Each row of the table belongs to one of 19 crystals that contain mercury and gives maximum zone-centre phonon frequency without LO shift, bulk modulus and density of states near the Fermi level, calculated with PBE in the unnamed plane-wave code.

```
crystal              max. phonon at Γ, no LO shift (cm⁻¹)  bulk modulus (GPa)  DOS within 0.2 eV of the Fermi level (states/eV per atom)
Cu3HgC (Pm-3m)                                     548.91               136.4                                                       0.31
Co3HgC (Pm-3m)                                     483.95               211.3                                                       1.07
Ni3HgC (Pm-3m)                                     476.45               190.1                                                       0.81
BeHgS2 (P4/mmm)                                    335.36                82.6                                                       0.23
HgPd3C (Pm-3m)                                     322.76               164.8                                                       0.71
ZnHgS2 (P4/mmm)                                    279.39                75.0                                                       0.27
CuHgTeS (P-4m2)                                    265.02                52.0                                                       0.55
MgHgS2 (P4/mmm)                                    253.24                71.4                                                       0.22
FeHgPt2 (P4/mmm)                                   244.13               158.9                                                       0.63
CdHgS2 (P4/mmm)                                    236.51                69.5                                                       0.26
NaSc2HgTe4 (P4/mmm)                                208.94                49.2                                                       0.33
Hg2PbSe2S (P-3m1)                                  169.17                55.4                                                       0.17
Y3ScHg4 (Im-3m)                                    155.55                67.3                                                       1.10
SrAg2Hg (Cmcm)                                     130.13                44.3                                                       0.41
CaHg (CsCl type)                                   121.34                36.0                                                       0.66
GdCdHgPt (F-43m)                                   116.40                83.0                                                       0.60
YHg (CsCl type)                                     92.90                65.4                                                       1.07
SrHg (CsCl type)                                    82.24                28.2                                                       0.69
LuHg (CsCl type)                                    79.98                70.6                                                       0.70
```

Comparing the maximum zone-centre phonon frequency without LO shift with the density of states near the Fermi level row by row gives no clear pattern. Y3ScHg4 shows the highest density of states near the Fermi level here (1.10 states/eV per atom), Hg2PbSe2S the lowest (0.17 states/eV per atom).